Table: volume per atom, density and formation energy of crystals of three elements

Here are volume per atom, density and formation energy for 8 crystals of three elements. None of these are measured. They were calculated with PBEsol in VASP. The mean atomic mass is not a calculated result. It follows from the formula.

| crystal | structure | mean atomic mass (u) | volume per atom (Å³) | density (g/cm³) | formation energy (eV/atom) |
|---|---|---|---|---|---|
| Nb3Si3C5 | Cm | 38.5 | 10.5 | 6.072 | 0.0153 |
| InAuTe | P6_3/mmc | 146.5 | 26.6 | 9.141 | -0.0493 |
| In4AuPd | P4/mmm | 127.1 | 22.3 | 9.466 | -0.3322 |
| SnPb3Te4 | P4/mmm | 156.3 | 32.9 | 7.892 | -0.3493 |
| LuGaN2 | P4/mmm | 68.2 | 11.6 | 9.759 | -0.9649 |
| Hf2V2N3 | R3m | 71.6 | 11.1 | 10.717 | -1.3812 |
| LiAgF | P2/m | 44.6 | 13.0 | 5.716 | -1.5204 |
| CrWO6 | P2_1 | 41.5 | 13.0 | 5.318 | -1.8740 |

Mean atomic mass and volume per atom tend to go together. Where the mean atomic mass is higher, the volume per atom is usually larger too. The tendency does not hold for Hf2V2N3 and CrWO6. The mean atomic mass is 71.6 u for Hf2V2N3 and 41.5 u for CrWO6. The volume per atom is 11.1 Å³ for Hf2V2N3 and 13.0 Å³ for CrWO6, so smaller for Hf2V2N3.